Below are the calculated Drude plasma energy, product of resistivity and mean free path and density of states near the Fermi level of 16 crystals that contain titanium. The calculations used r2SCAN as implemented in the unnamed code. The mean atomic mass in the table comes from the formula of each crystal rather than from the calculations.

```
crystal,structure,Drude plasma energy (eV),mean atomic mass (u),resistivity × mean free path (×10⁻¹⁶ Ω m²),DOS within 0.2 eV of the Fermi level (states/eV per atom)
TiTaW2,Heusler,8.160,149.12,4.80,1.14
ZrHf2TiN2,Amm2,3.823,87.35,15.43,0.41
TiMo3,Cmmm,6.563,83.93,7.13,0.84
TiWC,P3m1,1.561,81.24,52.38,0.24
Ti2AlPt,P3m1,3.629,79.45,14.29,0.70
TiTaSi2,R-3m,4.555,71.25,11.80,0.56
TiCu2Mo,P-6m2,5.264,67.73,7.95,0.90
TiCu3,Fm-3m,4.401,59.63,10.15,0.70
TiTaVN3,P-6,3.177,53.63,21.73,0.24
Ti2RuMoN2,Imm2,3.290,53.46,17.77,0.35
TiTaVC3,Imm2,5.367,52.63,9.81,0.37
HfTi2C3,I4/mmm,3.246,51.71,28.75,0.13
TiTaSiC3,Imm2,5.264,48.82,12.34,0.24
TiMoSi4,F222,3.216,42.69,22.22,0.30
Ti3Al,Cu3Au type,3.288,42.65,12.30,0.97
Ti4O,Pm-3m,3.958,41.49,11.36,0.72
```

There is a general tendency for a larger product of resistivity and mean free path to go with a lower density of states near the Fermi level. The tendency does not hold for Ti3Al and TiTaVC3. Although the product of resistivity and mean free path of Ti3Al is larger (12.30 ×10⁻¹⁶ Ω m² compared with 9.81 ×10⁻¹⁶ Ω m²), its density of states near the Fermi level of 0.97 states/eV per atom is higher than the 0.37 states/eV per atom of TiTaVC3. Averaged over the 4 crystals that contain carbon, the density of states near the Fermi level is 0.24 states/eV per atom, while the remaining crystals average 0.65 states/eV per atom. Among these crystals, TiTaW2 has the highest density of states near the Fermi level, 1.14 states/eV per atom, and HfTi2C3 has the lowest, 0.13 states/eV per atom. With products of resistivity and mean free path of 12.34 ×10⁻¹⁶ Ω m² and 12.30 ×10⁻¹⁶ Ω m², TiTaSiC3 and Ti3Al are almost alike in this respect, but the density of states near the Fermi level is 0.24 states/eV per atom for TiTaSiC3 and 0.97 states/eV per atom for Ti3Al.

Not every crystal in this set has necessarily been made, and some exist only on paper. Calculations of this kind cannot settle whether they can be.